Here we compare 8 crystals of space group I4/mcm in terms of their bulk modulus and elastic constant C13. The values were computed with PET-OMat-S, using UPET. Only the mean atomic mass is not a calculated quantity here. It is determined by the chemical formula.

```
crystal    bulk modulus (GPa)  mean atomic mass (u)  C13 (GPa)
VMo4Si2Ge                 219                    70        137
GaTlTe2                    20                   132         10
CoMo2                     243                    84        178
AlPd3                     156                    87        128
Al3Mo5                    185                    70         97
Ta2Ag                     190                   157        132
In2Ni                      57                    96         44
NaGaS2                     31                    39          6
```

In this set, no crystal exceeds CoMo2 in bulk modulus (243 GPa), and none falls below GaTlTe2 (20 GPa). Crystals with a higher bulk modulus mostly show a higher elastic constant C13 too, even if a few do not follow this pattern. Compare Al3Mo5 with AlPd3. Although Al3Mo5 has the higher bulk modulus (185 GPa versus 156 GPa), its elastic constant C13 of 97 GPa is lower than that of AlPd3, which is 128 GPa. Averaged over the 3 crystals that contain molybdenum, the bulk modulus is 216 GPa, compared with 91 GPa for the remaining ones.